Table of density and volume per atom for crystals that contain selenium

Listed below are 7 crystals that contain selenium together with their density and volume per atom, as obtained from calculations with optB86b-vdW in VASP 6.6.1. Mean atomic masses are also listed. They follow from the formula of each crystal rather than from the calculations.

| crystal | structure | density (g/cm³) | mean atomic mass (u) | volume per atom (Å³) |
|---|---|---|---|---|
| SiSe2 | Ibam | 3.7 | 62 | 27.72 |
| SnSe | Pnma | 6.1 | 99 | 27.02 |
| SiSe2 | fluorite | 4.8 | 62 | 21.48 |
| ZrSe2 | CdI2 type | 5.5 | 83 | 25.18 |
| GeSe | R3m | 5.5 | 76 | 22.99 |
| SnSe2 | CdI2 type | 5.8 | 92 | 26.26 |
| TaSe2 | CdI2 type | 8.6 | 113 | 21.83 |

The volume per atom and the density do not appear to be related in any systematic way for these crystals. Density can be obtained by dividing the mean atomic mass (in u) by the volume per atom (in Å³) and multiplying the result by 1.6605, which gives the value in g/cm³. The crystals SiSe2 (Ibam) and SiSe2 (fluorite) mark the two ends of the range in volume per atom, with 27.72 Å³ and 21.48 Å³, respectively.